Calculations with r2SCAN+D3(BJ) in VASP provided the change in volume per atom and substitution energy of 7 point defects in crystals that contain tungsten, which are presented in the following table.

```
crystal	crystal structure	defect	change in volume (%)	substitution energy (eV)
W2Se3S	P3m1	Bi-doped, cell of 24 atoms	5.5	5.29
WSe2	P6_3/mmc	Si-doped, cell of 24 atoms	1.3	3.88
WMoTeSe3	P3m1	In-doped, cell of 24 atoms	2.4	3.54
W2Mo2Se3S5	P3m1	Sb-doped, cell of 36 atoms	1.6	2.89
WMoSe2S2	P-3m1	Fe-doped, cell of 36 atoms	-0.2	2.71
WMo3Se4S4	R3m	Sb-doped, cell of 24 atoms	0.2	2.10
W3MoSe8	P-6m2	S-doped, cell of 36 atoms	-0.5	-0.53
```

On the whole, a larger change in volume per atom is accompanied by a higher substitution energy. One departure from the trend concerns In-doped WMoTeSe3 and Si-doped WSe2. With 2.4 % against 1.3 %, In-doped WMoTeSe3 has the larger change in volume per atom, but its substitution energy (3.54 eV) is lower than that of Si-doped WSe2 (3.88 eV). With a substitution energy of 5.29 eV, Bi-doped W2Se3S stands at the top of the set. S-doped W3MoSe8 stands at the bottom, with −0.53 eV.

The defects are neutral, and their energies refer to atoms exchanged with the pure elements.